### Computed electron affinity, band gap and ionisation energy for sheets that contain germanium

PBE0@PBE calculations performed in GPAW provide the electron affinity, band gap and ionisation energy of the 6 sheets that contain germanium collected here. The crystal structures used here had previously been relaxed with PBE+D3(BJ).

| crystal | form | electron affinity (eV) | band gap (eV) | ionisation energy (eV) |
|---|---|---|---|---|
| NaGeI3 | 2 layers | 2.719 | 4.12 | 6.8 |
| Ge2AsP | single layer | 3.201 | 2.79 | 6.0 |
| SiGe5P6 | 2 layers | 3.564 | 1.93 | 5.5 |
| SiGeP2 | single layer | 3.274 | 3.10 | 6.4 |
| GeSnS4 | 2 layers | 5.061 | 2.33 | 7.4 |
| GeP | 2 layers | 3.598 | 1.81 | 5.4 |

Band gap and electron affinity are negatively correlated in this set: crystals whose band gap is larger mostly have a smaller electron affinity. One exception concerns SiGeP2 and Ge2AsP. The band gap is larger for SiGeP2 (3.10 eV) than for Ge2AsP (2.79 eV), whereas the electron affinity is larger for SiGeP2 (3.274 eV) than for Ge2AsP (3.201 eV). With 4.12 eV, NaGeI3 has the largest band gap of all entries, whereas the band gap of GeP, 1.81 eV, is the smallest.